# Crystals of space group P4/mmm compared by density and mean nearest-neighbour distance

We calculated the density and mean nearest-neighbour distance of 10 crystals of space group P4/mmm with r2SCAN+rVV10 in the unnamed plane-wave code, and the results are listed below.

```
crystal	density (g/cm³)	mean nearest-neighbour distance (Å)
AcLa	7.6	3.8070
Pb4Te2SeS	8.0	3.1446
AuBi	14.5	3.1142
Ba6GaBiO2	5.9	2.9176
Ti5Cu3	6.0	2.6757
CdPd5Se	10.6	2.6065
Ca3CdO4	4.6	2.3535
TaInPb2O6	9.8	2.1488
TaInSn2O6	7.7	2.1407
TaInGe2O6	6.8	2.1117
```

For these crystals, the density and the mean nearest-neighbour distance appear to vary independently of each other. The density of AcLa, 7.6 g/cm³, is very close to that of TaInSn2O6, 7.7 g/cm³. Their mean nearest-neighbour distance is not: 3.8070 Å for AcLa and 2.1407 Å for TaInSn2O6. The mean nearest-neighbour distance ranges from 2.1117 Å for TaInGe2O6 up to 3.8070 Å for AcLa. Calculations of this kind do not tell us whether all of these crystals can actually be made. Some of them exist only on paper.